The band gap, volume per atom and density in this table come from RPBE calculations in GPAW 26.7.0 and cover 15 crystals of space group P3m1.

| crystal | band gap (eV) | volume per atom (Å³) | density (g/cm³) |
|---|---|---|---|
| Hg2TeSe | 0.000 | 35.362 | 7.1 |
| Pb2TeSe | 1.327 | 43.259 | 6.0 |
| InAlN2 | 0.849 | 13.524 | 5.2 |
| GaInSb2 | 0.000 | 34.262 | 5.2 |
| Zn2TeSe | 0.528 | 27.529 | 5.1 |
| Ga2SbAs | 0.000 | 27.781 | 5.0 |
| Ga2InSbP2 | 0.000 | 26.510 | 4.6 |
| Si4GePb | 0.000 | 24.642 | 4.4 |
| SiGe3 | 0.000 | 23.512 | 4.3 |
| MgGeN2 | 0.000 | 12.680 | 4.1 |
| AlInAsP | 1.026 | 25.522 | 4.0 |
| TiSiC2 | 1.118 | 12.048 | 3.4 |
| ScAlN2 | 3.073 | 12.835 | 3.2 |
| Si3Ge | 0.286 | 21.682 | 3.0 |
| Al2PN | 0.000 | 15.630 | 2.6 |

Volume per atom ranges from 12.048 Å³ for TiSiC2 up to 43.259 Å³ for Pb2TeSe. Where the density is higher, the volume per atom is usually larger too. One exception is InAlN2: its density is higher than that of AlInAsP (5.2 g/cm³ against 4.0 g/cm³), yet its volume per atom is smaller (13.524 Å³ against 25.522 Å³). To get the density, divide the mean atomic mass by the volume per atom. Taking u and Å³ as units, the conversion factor to g/cm³ is 1.6605. InAlN2 and Zn2TeSe have nearly the same density (5.2 g/cm³ and 5.1 g/cm³), but clearly different volumes per atom (13.524 Å³ and 27.529 Å³).

RPBE usually underestimates band gaps relative to measurement.